## Values of ionisation energy, band gap and mean nearest-neighbour distance for a set of films with (010) faces

This table lists the ionisation energy, band gap and mean nearest-neighbour distance of 12 films with (010) faces. All values were calculated with PBE in GPAW.

```
crystal,crystal structure,film,ionisation energy (eV),band gap (eV),mean nearest-neighbour distance (Å)
CsRbLu2Se4(010),C2/m,8.4 Å,4.31,2.1,2.9181
CaF2(010),Pnma,5.5 Å,8.52,6.8,2.2223
SiO2(010),Pna2_1,7.1 Å,8.04,3.6,1.5997
Ge5Te4S(010),Cm,8.3 Å,4.82,0.8,2.6869
GaInS3(010),Cm,5.7 Å,6.00,1.3,2.3456
Zn4TeSeS2(010),Cm,6.1 Å,5.70,2.1,2.3652
AlGaInAs3(010),Imm2,6.2 Å,5.01,0.3,2.5247
Zn2CdO3(010),Imm2,10.2 Å,6.10,0.8,1.9843
Si2GeC(010),Cm,6.9 Å,4.95,0.3,1.9888
ZnAs(010),Pbca,3.7 Å,4.74,1.1,2.4342
Ba3Zn2As4(010),C2/m,4.5 Å,2.69,0.4,2.6890
Al3AsP2(010),Imm2,11.7 Å,5.48,1.1,2.3779
```

Start with the extremes. CaF2(010) has the highest ionisation energy in the table, at 8.52 eV. Ba3Zn2As4(010) has the lowest, at 2.69 eV. Now compare mean nearest-neighbour distance and ionisation energy. Crystals with a larger mean nearest-neighbour distance mostly have a lower ionisation energy. This is a tendency, not a strict rule. Not every pair follows the trend. For Zn4TeSeS2(010) the mean nearest-neighbour distance is 2.3652 Å and the ionisation energy is 5.70 eV. For Si2GeC(010) they are 1.9888 Å and 4.95 eV. So Zn4TeSeS2(010) has the larger mean nearest-neighbour distance, but its ionisation energy is higher. Split the table in two. The 4 crystals that contain arsenic have a mean ionisation energy of 4.48 eV. The others have a mean of 6.05 eV.